Crystals that contain arsenic compared by mean nearest-neighbour distance and density

Calculated with PBEsol in Quantum ESPRESSO, the mean nearest-neighbour distance and density of 19 crystals that contain arsenic are collected in the table below. Unlike the other columns, the mean atomic mass is taken from the formula rather than calculated.

```
crystal              mean atomic mass (u)  mean nearest-neighbour distance (Å)  density (g/cm³)
Al3As2N (Imm2)                         41                               2.0971             3.81
BaSrCd4As4 (C2/m)                      97                               2.8105             6.22
Al3As2P (Imm2)                         44                               2.3996             3.29
AlGa2In2BAs6 (Cm)                      71                               2.3592             5.24
B4SbAs2P (P-42m)                       43                               2.0477             5.10
In7AsP6 (R3m)                          76                               2.5484             4.91
Ga6Sb3As2P (Pm)                        80                               2.4702             5.33
BaCo2As2 (I4/mmm)                      81                               2.5071             7.16
AlBAs2 (P3m1)                          47                               2.1837             4.30
CrRuAs2 (Pmc2_1)                       76                               2.4318             8.44
Ga2In4As5P (C2)                        84                               2.5202             5.39
AlIn3As4 (Cm)                          84                               2.5433             5.21
AlAs (wurtzite)                        51                               2.4567             3.70
AlIn2Sb2As (F222)                      96                               2.8049             6.65
La2Be3As4 (P-6m2)                      67                               2.3697             4.72
InAsO4 (P3_121)                        42                               1.7735             4.70
Al3Ga3As2PN3 (P31m)                    43                               2.0512             4.41
Mn2AlAs3 (P-6m2)                       60                               2.5241             6.02
Al3Ga3Sb4As2 (Pmm2)                    77                               2.5682             4.79
```

At the top of the density range sits CrRuAs2 with 8.44 g/cm³. At the bottom is Al3As2P with 3.29 g/cm³. Mean atomic mass and density tend to rise together here, with some exceptions. Compare Ga2In4As5P with CrRuAs2. The mean atomic mass of Ga2In4As5P is higher (84 u against 76 u), yet its density (5.39 g/cm³) is lower than that of CrRuAs2 (8.44 g/cm³). Why is Ga2In4As5P less dense than CrRuAs2 when its atoms are heavier? Each atom takes up more room, 25.792 Å³ against 14.893 Å³, and that accounts for it.